Calculated lattice parameter a and band gap on the k-point mesh of crystals of space group Imma that contain silicon

Using VASP with PBE+U, the lattice parameter a and band gap on the k-point mesh were calculated for 9 crystals of space group Imma that contain silicon, and the results are gathered in the table. A gap below 0.1 eV counts as zero.

```
crystal,a (Å),gap on the k-point mesh (eV)
EuCo3Si2,6.794,0.0
Eu3Pd5Si,7.684,0.0
GdNi3Si2,6.764,0.0
GdAg3Si2,8.431,0.0
GdCo3Si2,6.872,0.0
LiNiSiO4,5.402,0.3
Mn3NiSi2O8,5.879,1.8
FeCo3Si2O8,5.812,2.0
Mg3CoSi2O8,5.792,2.7
```

There is a general trend for the band gap on the k-point mesh to be smaller where the lattice parameter a is larger. Still, there are departures from the trend, such as FeCo3Si2O8 and LiNiSiO4. Here FeCo3Si2O8 has the larger lattice parameter a, at 5.812 Å against 5.402 Å, while its band gap on the k-point mesh is larger, at 2.0 eV against 0.3 eV. The mean lattice parameter a is 5.721 Å among the 4 crystals that contain oxygen and 7.309 Å among the rest. Among these crystals, GdAg3Si2 has the largest lattice parameter a at 8.431 Å, while LiNiSiO4 has the smallest at 5.402 Å.